The following 14 crystals that contain arsenic are listed with their elastic constant C44 and elastic constant C33, as calculated in MACE with MACE-MPA-0+D3(BJ).

| crystal | C44 (GPa) | C33 (GPa) |
|---|---|---|
| Si3As2O9 (P6_3/m) | 20 | 40 |
| CuAsPCl (P3m1) | 5 | 46 |
| Al4As3PO16 (I-4) | 17 | 49 |
| In5Sb2AsP2 (R3m) | 15 | 87 |
| In4SbAs2P (P3m1) | 18 | 106 |
| AlGa4As5 (I-4m2) | 49 | 107 |
| InAs (wurtzite) | 19 | 112 |
| Al4GaAs5 (I-4) | 49 | 116 |
| Be2SiGeAs4 (I-4) | 57 | 121 |
| Al3AsP2 (I-4m2) | 59 | 133 |
| Al3In2As3P2 (R3m) | 25 | 137 |
| Al6SbAs5 (P3m1) | 29 | 146 |
| Al3Ga2As3P2 (R3m) | 34 | 158 |
| B6As5N (P31m) | 69 | 342 |

B6As5N has the highest elastic constant C33 in the table (342 GPa), Si3As2O9 the lowest (40 GPa). As a tendency, elastic constant C44 is higher in crystals whose elastic constant C33 is higher. The tendency does not hold for Al3In2As3P2 and AlGa4As5. Although the elastic constant C33 of Al3In2As3P2 (137 GPa) is higher than that of AlGa4As5 (107 GPa), its elastic constant C44 (25 GPa) is lower than that of AlGa4As5 (49 GPa). A further exception is In5Sb2AsP2. Its elastic constant C33 of 87 GPa is higher than that of Si3As2O9 (40 GPa), but its elastic constant C44 of 15 GPa is lower than the 20 GPa of Si3As2O9. Although In4SbAs2P and AlGa4As5 are nearly equal in elastic constant C33, at 106 GPa and 107 GPa, their elastic constant C44 differs clearly, at 18 GPa and 49 GPa.

Synthesizability is not addressed here. Some of the crystals are known only on paper.